## Crystals that contain lanthanum and their calculated maximum atomic spin moment and formation energy

For 11 crystals that contain lanthanum, the maximum atomic spin moment and formation energy were calculated with PBEsol using VASP, and the results are collected in the table below. The mean atomic mass listed in the table is not a result of the calculations but follows directly from the chemical formula.

| crystal | structure | mean atomic mass (u) | max. spin moment of an atom (μB) | formation energy (eV/atom) |
|---|---|---|---|---|
| La2CoCuSb4 | P-4m2 | 110.92 | 0.684 | -0.6876 |
| LaFeBiO | P4/nmm | 104.93 | 2.544 | -1.5011 |
| La2NiP2Se | P-6m2 | 79.57 | 1.002 | -0.7114 |
| La4Mn3CoSi4 | Pmm2 | 74.31 | 1.772 | -0.5713 |
| La4Mn3NiSi4 | Pmm2 | 74.29 | 1.656 | -0.5765 |
| LaCoNi4 | Cmmm | 72.10 | 1.341 | -0.2026 |
| La2FeBiO6 | R-3 | 63.86 | 3.859 | -2.3219 |
| La2MnO4 | I4/mmm | 56.68 | 3.182 | -2.8529 |
| La2MnNiO6 | R-3 | 48.74 | 2.858 | -2.5782 |
| CaLa2MnO6 | R-3 | 46.88 | 2.685 | -2.9772 |
| LaGdB12 | Fm-3m | 30.42 | 6.620 | -0.5089 |

The mean atomic mass and the maximum atomic spin moment tend to move in opposite directions: crystals with a higher mean atomic mass mostly show a smaller maximum atomic spin moment. The tendency does not hold for LaFeBiO and LaCoNi4. The mean atomic mass is 104.93 u for LaFeBiO and 72.10 u for LaCoNi4, but the maximum atomic spin moment of LaFeBiO, 2.544 μB, is larger than the 1.341 μB of LaCoNi4. Among the 3 crystals that contain cobalt, the maximum atomic spin moment averages 1.266 μB, whereas the remaining crystals average 3.051 μB. Of the crystals in the table, LaGdB12 has the largest maximum atomic spin moment (6.620 μB) and La2CoCuSb4 the smallest (0.684 μB).